Computed maximum shift of a host atom and outward shift of the neighbours for point defects in crystals that contain cadmium

In this table, 12 point defects in crystals that contain cadmium appear with their maximum shift of a host atom and outward shift of the neighbours. None of the numbers were measured. All were calculated with PET-OMAD-S in UPET 0.3.1.

```
crystal     crystal structure                                                      defect  max. shift of a host atom (Å)  mean outward shift of neighbours (Å)
CdHg2Te3                 P3m1        Te vacancy (next to 1 Cd and 3 Hg), cell of 23 atoms                          3.899                                −0.661
ZnCd4Te5                  R3m                  Te vacancy (site 2 of 5), cell of 29 atoms                          0.859                                −0.446
ZnCd5Se3S3               P3m1                   S vacancy (site 1 of 3), cell of 47 atoms                          0.752                                −0.245
ZnCd3Te4                 Amm2                                Zn vacancy, cell of 31 atoms                          0.210                                −0.142
Zn5Cd                   P-6m2                                Cd vacancy, cell of 23 atoms                          0.134                                −0.067
MgCdSeS                  Pmm2                         Mg-on-Cd antisite, cell of 32 atoms                          0.070                                −0.064
Mg4ZnCdAs4                 P1  As vacancy (next to 1 Cd, 4 Mg and 2 Zn), cell of 29 atoms                          0.613                                −0.039
Zn4Cd4Te7S                 Cm                  Zn vacancy (site 2 of 4), cell of 31 atoms                          0.256                                −0.034
Ti2Cd                  I4/mmm                                Cd vacancy, cell of 26 atoms                          0.110                                −0.027
Ti4AlCdC2               P-6m2                                Cd vacancy, cell of 31 atoms                          0.030                                −0.006
CdAg                CsCl type                         Cd-on-Ag antisite, cell of 32 atoms                          0.044                                 0.044
Cd2SeS                   R-3m                                 S vacancy, cell of 27 atoms                          0.257                                 0.240
```

At the top end of the maximum shift of a host atom range stands the Te vacancy in CdHg2Te3 with 3.899 Å. The bottom end is the Cd vacancy in Ti4AlCdC2 with 0.030 Å. As a tendency, outward shift of the neighbours drops as maximum shift of a host atom grows. Entries with a larger maximum shift of a host atom generally show a smaller outward shift of the neighbours. One exception is the S vacancy in Cd2SeS: its maximum shift of a host atom is larger than that of the Mg-on-Cd antisite in MgCdSeS (0.257 Å against 0.070 Å), yet its outward shift of the neighbours is larger, at 0.240 Å against −0.064 Å. The 4 crystals that contain tellurium have a mean maximum shift of a host atom of 1.306 Å. For the others, the mean is 0.251 Å.